## Table of maximum gap near the Fermi level and substitution energy for point defects in crystals that contain potassium

For 15 point defects in crystals that contain potassium, the table gives the maximum gap near the Fermi level and substitution energy as calculated with r2SCAN in GPAW 26.7.0.

| crystal | crystal structure | defect | max. gap near the Fermi level (eV) | substitution energy (eV) |
|---|---|---|---|---|
| KNbO3 | R3m | Ta-doped, cell of 35 atoms | 2.70 | -0.522 |
| K4Na4AsPCl2 | Pm | Te-doped, cell of 24 atoms | 0.70 | 0.920 |
| KPt2S3 | R-3m | Se-doped, cell of 24 atoms | 1.34 | 0.188 |
| KFeCl4 | P2_1/c | Se-doped, cell of 24 atoms | 0.86 | 2.558 |
| K2ZrO3 | Pnma | Rb-doped, cell of 24 atoms | 4.34 | 0.111 |
| KNa4Cl5 | R-3m | Li-doped, cell of 30 atoms | 5.88 | 0.221 |
| KReO4 | I4_1/a | Cs-doped, cell of 24 atoms | 4.45 | 0.239 |
| KH | rock salt | Rb-doped, cell of 32 atoms | 3.80 | 0.106 |
| KNaSe | half-Heusler | Sb-doped, cell of 24 atoms | 1.41 | 3.193 |
| KS | P-62m | Se-doped, cell of 36 atoms | 1.72 | 0.073 |
| KMgF3 | cubic perovskite | Na-doped, cell of 35 atoms | 8.05 | 0.598 |
| K3BaSe2Cl | P4/mmm | I-doped, cell of 28 atoms | 1.33 | 1.064 |
| K3NaCr2O8 | P-3m1 | Rb-doped, cell of 28 atoms | 3.16 | 0.095 |
| KFeSe2 | C2/c | Ti-doped, cell of 32 atoms | 0.78 | -2.087 |
| K4ZnAsP | R3m | Rb-doped, cell of 28 atoms | 1.20 | 0.081 |

The values of maximum gap near the Fermi level and substitution energy in the table appear unrelated. A mean maximum gap near the Fermi level of 1.17 eV holds for the 3 crystals that contain selenium, and one of 3.18 eV for the others. Of the crystals listed, Na-doped KMgF3 has the largest maximum gap near the Fermi level, at 8.05 eV, and Te-doped K4Na4AsPCl2 the smallest maximum gap near the Fermi level, at 0.70 eV.

All defects are taken as neutral, with energies for atoms exchanged with the pure elements.